### Density, effective hole mass, volume per atom and effective electron mass in a set of crystals of four elements

Here I report calculated density, effective hole mass, volume per atom and effective electron mass for 15 crystals of four elements. All values come from PBE+D3(BJ) calculations carried out in the unnamed code.

| crystal | density (g/cm³) | hole mass (mₑ) | volume per atom (Å³) | electron mass (mₑ) |
|---|---|---|---|---|
| LiSiH3O3 (Pna2_1) | 1.766 | 2.90 | 10.111 | 1.18 |
| YPbPI2 (P-6m2) | 4.643 | 0.87 | 41.549 | 1.05 |
| LiGeH3O3 (Pna2_1) | 2.702 | 2.81 | 10.033 | 1.03 |
| W3MoS6O2 (Cm) | 7.391 | 0.70 | 16.323 | 0.90 |
| WMoTe2S2 (P3m1) | 8.146 | 0.86 | 20.355 | 0.50 |
| Sb2PI2Cl (Pmc2_1) | 5.240 | 0.86 | 29.774 | 0.47 |
| Sb2AsI2Cl (Pmc2_1) | 5.447 | 0.79 | 30.875 | 0.45 |
| ZrSnSe2S2 (P3m1) | 5.027 | 0.32 | 23.782 | 0.43 |
| ZnHgH3F (Amm2) | 6.432 | 0.50 | 12.392 | 0.35 |
| CdHgH3F (Amm2) | 6.571 | 0.48 | 14.111 | 0.32 |
| Al3Tl3TeSe5 (Cm) | 5.924 | 0.18 | 28.415 | 0.11 |
| GaInTeSe (Cm) | 5.346 | 0.15 | 30.370 | 0.10 |
| In6TeSe2S3 (Cm) | 5.143 | 0.15 | 28.806 | 0.09 |
| Ga2In2TeSe3 (Cm) | 5.400 | 0.13 | 28.197 | 0.07 |
| In8TeSe6S (Cm) | 5.423 | 0.11 | 29.700 | 0.07 |

Crystals with a larger effective hole mass tend to have a larger effective electron mass as well. Compare Sb2PI2Cl and W3MoS6O2. The effective hole mass of Sb2PI2Cl is larger (0.86 mₑ against 0.70 mₑ), but its effective electron mass is smaller (0.47 mₑ against 0.90 mₑ), contrary to the tendency.

I find a similar effective hole mass for YPbPI2 and Sb2PI2Cl, 0.87 mₑ against 0.86 mₑ, while the effective electron mass separates them clearly, 1.05 mₑ against 0.47 mₑ. I find a mean effective hole mass of 2.14 mₑ for the 3 crystals that contain oxygen, and of 0.45 mₑ for all others. At the upper end of the effective hole mass values lies LiSiH3O3 with 2.90 mₑ. At the lower end lies In8TeSe6S with 0.11 mₑ.